**Crystals of space group Pm: effective hole mass and minimum direct gap**

The table lists the effective hole mass and minimum direct gap of 7 crystals of space group Pm, calculated with LDA in SIESTA 5.4.2. The geometries come from an earlier relaxation with another method, rVV10.

\begin{tabular}{lrr}
\hline
crystal & hole mass (mₑ) & minimum direct gap (eV) \\
\hline
WMo3Se12 & 0.4 & 0.33 \\
CdSn5S6 & 0.4 & 0.76 \\
Sn4TeSeS2 & 0.7 & 0.78 \\
WMo3S12 & 1.0 & 0.92 \\
Bi4Se3S3 & 1.3 & 1.04 \\
CdSn5O6 & 1.2 & 1.35 \\
WMo3O12 & 1.7 & 2.21 \\
\hline
\end{tabular}

Across WMo3O12 1.7 mₑ, WMo3S12 1.0 mₑ, WMo3Se12 0.4 mₑ, where one element moves down its group, the effective hole mass drops step by step. Where the minimum direct gap is larger, the effective hole mass tends to be larger as well. Compare CdSn5O6 and Bi4Se3S3: CdSn5O6 has the larger minimum direct gap (1.35 eV, 1.04 eV), but the smaller effective hole mass (1.2 mₑ, 1.3 mₑ).